**Crystals that contain chromium, calculated density of states near the Fermi level, maximum atomic spin moment and degree of spin polarisation near the Fermi level**

Set: 10 crystals that contain chromium. Quantities: density of states near the Fermi level, maximum atomic spin moment and degree of spin polarisation near the Fermi level. Source: PBEsol calculations in GPAW.

| crystal | structure | DOS within 0.2 eV of the Fermi level (states/eV per atom) | max. spin moment of an atom (μB) | degree of spin polarisation (%) |
|---|---|---|---|---|
| Ta4Cr2N3 | C2/m | 0.6 | 0.926 | 7 |
| Cr3NiSb4 | P-3m1 | 0.7 | 2.561 | 8 |
| CrCo2CuO4 | C2/m | 0.2 | 3.094 | 16 |
| CrNiP | P-62m | 1.0 | 0.808 | 17 |
| Cr3Fe4 | C2/m | 0.9 | 2.014 | 23 |
| TaCrSe4 | Cmmm | 0.4 | 2.421 | 41 |
| TiCrB3 | Cmcm | 0.5 | 1.044 | 42 |
| RbCrCuN2 | P-4m2 | 0.3 | 1.884 | 65 |
| CrHSe2 | Cmcm | 0.1 | 2.764 | 99 |
| CrGe2Se3 | Immm | 0.3 | 3.342 | 100 |

A larger maximum atomic spin moment usually goes with a lower density of states near the Fermi level in this table. Cr3NiSb4 goes against this. Its maximum atomic spin moment is larger than that of RbCrCuN2 (2.561 μB against 1.884 μB). Yet its density of states near the Fermi level is higher (0.7 states/eV per atom against 0.3 states/eV per atom). One more exception concerns Cr3Fe4 and Ta4Cr2N3. The maximum atomic spin moment is 2.014 μB for Cr3Fe4 and 0.926 μB for Ta4Cr2N3, so it is larger for Cr3Fe4. The density of states near the Fermi level is 0.9 states/eV per atom for Cr3Fe4 and 0.6 states/eV per atom for Ta4Cr2N3. So Cr3Fe4 has the higher density of states near the Fermi level here as well.